Here we look at 10 films with (110) faces that contain tin. For each one, the table gives the work function and surface energy, calculated with PBE using Quantum ESPRESSO 7.5.

```json
[
  {"crystal": "CuSnP2(110)", "crystal structure": "I-42d", "film": "5.9 Å", "work function (eV)": 4.92, "surface energy (J/m²)": 0.74},
  {"crystal": "InNi2Sn(110)", "crystal structure": "Heusler", "film": "9.0 Å", "work function (eV)": 4.41, "surface energy (J/m²)": 0.59},
  {"crystal": "Cd2Ni3Sn2(110)", "crystal structure": "C2/m", "film": "3.9 Å", "work function (eV)": 4.26, "surface energy (J/m²)": 0.97},
  {"crystal": "TiCo2Sn(110)", "crystal structure": "Heusler", "film": "8.6 Å", "work function (eV)": 4.25, "surface energy (J/m²)": 1.60},
  {"crystal": "InAuSn(110)", "crystal structure": "I4mm", "film": "7.0 Å", "work function (eV)": 4.21, "surface energy (J/m²)": 0.32},
  {"crystal": "PdSn4(110)", "crystal structure": "Ccce", "film": "8.6 Å", "work function (eV)": 4.18, "surface energy (J/m²)": 0.50},
  {"crystal": "AuSn4(110)", "crystal structure": "Ccce", "film": "8.7 Å", "work function (eV)": 4.11, "surface energy (J/m²)": 0.39},
  {"crystal": "In2AgSn(110)", "crystal structure": "P4/mmm", "film": "7.0 Å", "work function (eV)": 4.01, "surface energy (J/m²)": 0.38},
  {"crystal": "In3Sn2(110)", "crystal structure": "C2/m", "film": "9.2 Å", "work function (eV)": 3.93, "surface energy (J/m²)": 0.31},
  {"crystal": "LiSn(110)", "crystal structure": "P2/m", "film": "5.4 Å", "work function (eV)": 3.71, "surface energy (J/m²)": 0.41}
]
```

Of all the crystals in the table, CuSnP2(110) has the largest work function, 4.92 eV, and LiSn(110) has the smallest, 3.71 eV. There is a tendency here: a higher surface energy usually goes along with a larger work function.

LiSn(110) and InAuSn(110) go against this. With 0.41 J/m², LiSn(110) has the higher surface energy (for InAuSn(110) it is 0.32 J/m²), but the work function of LiSn(110), 3.71 eV, is smaller than that of InAuSn(110), 4.21 eV. Here is one more case that breaks the pattern. The surface energy is higher for TiCo2Sn(110) (1.60 J/m²) than for CuSnP2(110) (0.74 J/m²), yet the work function of TiCo2Sn(110), 4.25 eV, is smaller than the 4.92 eV found for CuSnP2(110).